# Table of maximum atomic spin moment and volume per atom for crystals that contain palladium

PBE calculations in VASP give the maximum atomic spin moment and volume per atom of the 8 crystals that contain palladium listed here. The formula alone fixes the mean atomic mass, so it is not a result of the calculations.

```
crystal      structure  max. spin moment of an atom (μB)  volume per atom (Å³)  mean atomic mass (u)
NiPd2Sn2      I4_1/amd                              0.00                  17.9                101.79
Co3PdSb8           R-3                              0.00                  21.2                104.77
Ni2Cu3Pd5B2      F-43m                              0.23                  12.3                 71.81
ZrNb2Co2Pd7       Pmmn                              0.35                  15.2                 94.99
V2Pd3Sb4      P6_3/mmc                              0.73                  19.7                100.91
Al5Co2Pd11        C2/m                              1.50                  14.4                 79.08
Mn6Al13Pd7         R-3                              2.80                  14.4                 54.82
Mn8Pd4B          Fd-3m                              3.81                  15.7                 67.38
```

In most cases, the crystals with the higher mean atomic mass have the smaller maximum atomic spin moment. Exceptions exist. For V2Pd3Sb4, the mean atomic mass is 100.91 u and the maximum atomic spin moment 0.73 μB, for Ni2Cu3Pd5B2 they are 71.81 u and 0.23 μB, so the mean atomic mass of V2Pd3Sb4 is higher while its maximum atomic spin moment is larger.